### Table of change in volume per atom and distance to the site's neighbours for point defects in crystals that contain aluminium

The table below lists the change in volume per atom and distance to the site's neighbours of 11 point defects in crystals that contain aluminium, calculated with PBE in GPAW.

| crystal | crystal structure | defect | change in volume (%) | mean distance to neighbours (Å) |
|---|---|---|---|---|
| AlIn | R-3m | Si-doped, cell of 32 atoms | -1.8 | 3.04 |
| Al2SbP | P-4m2 | Si-doped, cell of 32 atoms | -0.4 | 2.50 |
| VAl | P4/mmm | 12.5% Ga | -0.2 | 2.74 |
| AlCuS2 | I-42d | Ga-doped, cell of 32 atoms | 0.4 | 2.33 |
| Ga3AlAs4 | Amm2 | Si-doped, cell of 32 atoms | 0.5 | 2.45 |
| AlGa3InSb5 | R3m | Te-doped, cell of 30 atoms | 1.0 | 2.88 |
| ScAl5N6 | R3 | C-doped, cell of 24 atoms | 1.1 | 2.04 |
| AlAgTe2 | I-42d | 12.5% Hg | 1.9 | 2.96 |
| AlGa2SbAs2 | P3m1 | Pb-doped, cell of 24 atoms | 3.5 | 2.83 |
| Al3Cu2 | P-3m1 | 11.1% Sn | 5.0 | 2.88 |
| AlBSb2 | P-4m2 | 25% Zn | 5.4 | 2.58 |

Of all entries, Si-doped AlIn has the largest distance to the site's neighbours (3.04 Å), while C-doped ScAl5N6 has the smallest (2.04 Å). For these crystals, knowing the distance to the site's neighbours tells you little about the change in volume per atom.